This table holds the band gaps of 8 crystals that contain germanium, calculated with HSE06 in VASP 6.6.1. The geometries come from an earlier relaxation with r2SCAN+rVV10. The mean atomic mass column comes straight from the formula, not from the calculations.

| crystal | structure | band gap (eV) | mean atomic mass (u) |
|---|---|---|---|
| GeSiC2 | R3m | 1.1 | 31 |
| GeSnO4 | P-3m1 | 3.7 | 43 |
| GeSnS4 | P-3m1 | 1.5 | 53 |
| In2Ge2S5 | P-3m1 | 0.9 | 59 |
| GeSnSe4 | P-3m1 | 0.6 | 85 |
| GeTe | rock salt | 0.5 | 100 |
| GeSnTe4 | P-3m1 | 0.0 | 117 |
| GeSb2Te4 | R-3m | 0.0 | 118 |

Sorting by mean atomic mass roughly reverses the order by band gap, since higher mean atomic masses tend to come with smaller band gaps. I note GeSnO4 against GeSiC2 as an exception: the mean atomic mass is 43 u vs. 31 u, so the mean atomic mass of GeSnO4 is higher, while its band gap, 3.7 eV, is larger than the 1.1 eV I get for GeSiC2. Among the entries, 3 crystals contain tellurium. Their mean band gap is 0.2 eV, while the others average 1.6 eV.